### Crystals that contain indium compared by band gaps

We calculated the band gaps of 11 crystals that contain indium with LDA (VWN) in FLEUR, and the results are listed below. The crystal structures had been relaxed beforehand with r2SCAN+D3(BJ). The mean atomic mass is fixed by the formula, so it is not a calculated result like the rest.

| crystal | structure | band gap (eV) | mean atomic mass (u) |
|---|---|---|---|
| AlInSe2 | Cm | 1.42 | 74.94 |
| GaIn3Se2S2 | P3m1 | 0.50 | 79.53 |
| GaIn3TeSeS2 | P3m1 | 0.45 | 85.61 |
| InTe | P6_3/mmc | 0.21 | 121.21 |
| InSe | R3m | 0.18 | 96.90 |
| InTe | R3m | 0.16 | 121.21 |
| InTe | P-6m2 | 0.15 | 121.21 |
| InSbTe3 | P2/m | 0.00 | 123.88 |
| In2Se3 | R-3m | 0.00 | 93.31 |
| InSbTe2S | R3m | 0.00 | 104.77 |
| In2Te3 | C2/m | 0.00 | 122.49 |

The mean band gap is 0.51 eV among the 5 crystals that contain selenium, compared with 0.09 eV among the rest. On the whole, crystals with a larger band gap have a lower mean atomic mass, though not every pair follows this. Not every crystal fits, though. InTe (P6_3/mmc) has a larger band gap than In2Se3 (0.21 eV against 0.00 eV), yet a higher mean atomic mass (121.21 u against 93.31 u).